Calculated energy above the bulk, work function and mean nearest-neighbour distance across sheets that contain titanium

The table lists the energy above the bulk, work function and mean nearest-neighbour distance of 12 sheets that contain titanium, which we calculate with rev-vdW-DF2 in VASP.

```
crystal            form  energy above the bulk (J/m²)  work function (eV)  mean nearest-neighbour distance (Å)
TiSe2          2 layers                           0.4                5.58                                2.553
ZrTiTe4        2 layers                           0.4                5.11                                2.809
TiSnSe3S   single layer                           0.3                5.90                                2.532
TiClO          2 layers                           0.2                5.39                                2.128
TiTe2          2 layers                           0.4                5.08                                2.792
TiCrS4         2 layers                           0.4                6.15                                2.355
TiCl3      single layer                           0.2                5.36                                2.414
Zr2TiWSe8      2 layers                           0.4                5.29                                2.587
TiSn2Se6   single layer                           0.3                5.90                                2.641
TiBrO      single layer                           0.2                5.07                                2.215
Zr2TiSe6       2 layers                           0.4                5.56                                2.622
TiFeCl6    single layer                           0.2                5.97                                2.374
```

The mean nearest-neighbour distance reaches its maximum for ZrTiTe4 (2.809 Å) and its minimum for TiClO (2.128 Å). Where the mean nearest-neighbour distance is larger, the energy above the bulk is usually higher too. An exception is TiSn2Se6, whose mean nearest-neighbour distance of 2.641 Å is larger than that of TiCrS4 (2.355 Å), while its energy above the bulk, 0.3 J/m², is lower than that of TiCrS4, 0.4 J/m². A mean nearest-neighbour distance of 2.553 Å for TiSe2 and 2.532 Å for TiSnSe3S puts the two close together, but the energy above the bulk sets them apart: 0.4 J/m² against 0.3 J/m².